Each of the 8 cobalt-doped crystals in the table has its maximum atomic spin moment, density of states near the Fermi level and change in volume per atom from a calculation with PBEsol, run in the unnamed code.

| crystal | crystal structure | defect | max. spin moment of an atom (μB) | DOS within 0.4 eV of the Fermi level (states/eV per atom) | change in volume (%) |
|---|---|---|---|---|---|
| MnPt7 | Fm-3m | Co-doped, cell of 32 atoms | 3.93 | 1.2 | -0.4 |
| Fe3Ni13 | P-6m2 | Co-doped, cell of 48 atoms | 2.84 | 1.0 | 0.0 |
| FePt3 | P4/mmm | Co-doped, cell of 32 atoms | 3.30 | 0.9 | -1.0 |
| Fe | bcc | Co-doped, cell of 32 atoms | 2.23 | 0.9 | 0.3 |
| Al2Fe6C | P4/mmm | Co-doped, cell of 36 atoms | 2.21 | 0.8 | -0.1 |
| Mn2AlB2 | Cmmm | Co-doped, cell of 25 atoms | 0.71 | 0.6 | 0.1 |
| Cu3Pt | Cu3Au type | Co-doped, cell of 32 atoms | 1.57 | 0.6 | -1.0 |
| Al2Cu3Pt5 | C2/m | Co-doped, cell of 30 atoms | 1.59 | 0.5 | -1.1 |

Of all entries, Co-doped MnPt7 shows the highest density of states near the Fermi level and Co-doped Al2Cu3Pt5 the lowest density of states near the Fermi level. There is a tendency for the maximum atomic spin moment to be larger in crystals whose density of states near the Fermi level is higher. The tendency does not hold for Co-doped Mn2AlB2 and Co-doped Al2Cu3Pt5. The density of states near the Fermi level of Co-doped Mn2AlB2 is higher (0.6 states/eV per atom against 0.5 states/eV per atom), but its maximum atomic spin moment is smaller (0.71 μB against 1.59 μB). Averaged over the 3 crystals that contain aluminium, the density of states near the Fermi level is 0.6 states/eV per atom. For the remaining crystals it is 0.9 states/eV per atom.